# Elastic constant C44, elastic constant C12, Debye temperature and Poisson's ratio in a set of crystals that contain tantalum

The unnamed code was used with PBEsol for all entries. The table holds elastic constant C44, elastic constant C12, Debye temperature and Poisson's ratio. It covers 14 crystals that contain tantalum.

```
crystal             C44 (GPa)  C12 (GPa)  elastic Debye temperature (K)  Poisson's ratio
Ta2NbN3 (P-6m2)         248.6     216.26                         656.23           0.2164
Ti2TaSi2 (P4/mbm)       132.9      97.70                         541.25           0.2215
TaNbVC3 (I4mm)          174.3     238.31                         716.74           0.2230
KBaTa2O6 (Fm-3m)         92.7      94.83                         531.11           0.2591
TaMo2N3 (R32)           164.4     193.92                         645.38           0.2701
TaWMoN3 (R3)            164.0     199.57                         589.01           0.2738
TaMoSi (P-62m)          153.2     165.50                         456.07           0.2755
Ta3Ir (Pm-3n)            99.6     131.08                         348.07           0.2855
TaSiC2 (P6_3mc)          55.4     118.79                         504.04           0.3001
TiTaNb2N4 (P4mm)         97.2     310.94                         597.30           0.3081
TaAlCN (P3m1)            53.0     127.01                         460.29           0.3237
TiTaGe2 (P4/mmm)         22.9     168.87                         318.05           0.3312
TaPt2Mo5 (P-4m2)         64.8     167.74                         355.52           0.3404
TaV2 (cubic Laves)       35.1     179.42                         266.80           0.4111
```

- There is an inverse trend here. Where the elastic constant C44 is higher, the Poisson's ratio is mostly lower.
- Not every pair fits. TaMo2N3 has the higher elastic constant C44, 164.4 GPa compared with 132.9 GPa for Ti2TaSi2. Its Poisson's ratio, 0.2701, is higher than the 0.2215 of Ti2TaSi2.
- TaMoSi and KBaTa2O6 break the tendency too. TaMoSi has the higher elastic constant C44, with 153.2 GPa against 92.7 GPa. Yet its Poisson's ratio is higher. It is 0.2755, against 0.2591 for KBaTa2O6.
- The top value of the Poisson's ratio belongs to TaV2: 0.4111. The bottom value belongs to Ta2NbN3: 0.2164.